The following table gives calculated values of mean nearest-neighbour distance and elastic constant C12 for 10 crystals that contain gallium. All values were obtained with PET-OMat-S in UPET.

```
crystal      structure  mean nearest-neighbour distance (Å)  C12 (GPa)
Ga2B2PN3          P3m1                                1.725     219.13
GaIn5Sb6          P3m1                                2.829      28.76
Al3GaSb2As2      P-4m2                                2.572      21.56
Cr2Ga           I4/mmm                                2.472      88.49
Ga4SbAs3         P-43m                                2.531      37.55
NaGaS2          I4/mcm                                2.513      33.20
GaFeMo            I4mm                                2.523     116.32
VGaGe2            P3m1                                2.518      69.43
AlGa2In2Sb5      I-4m2                                2.741      17.56
GaCu2BiSe4         I-4                                2.500      47.23
```

At the extremes of the table are Ga2B2PN3, whose elastic constant C12 of 219.13 GPa is the highest elastic constant C12 listed, and AlGa2In2Sb5, whose elastic constant C12 of 17.56 GPa is the lowest elastic constant C12. Crystals with a higher elastic constant C12 tend, on the whole, to have a smaller mean nearest-neighbour distance. GaFeMo departs from this tendency. Its elastic constant C12 is higher than that of GaCu2BiSe4 (116.32 GPa against 47.23 GPa), yet its mean nearest-neighbour distance is larger (2.523 Å against 2.500 Å). The 4 crystals that contain antimony have a mean elastic constant C12 of 26.36 GPa, compared with 95.63 GPa for the remainder.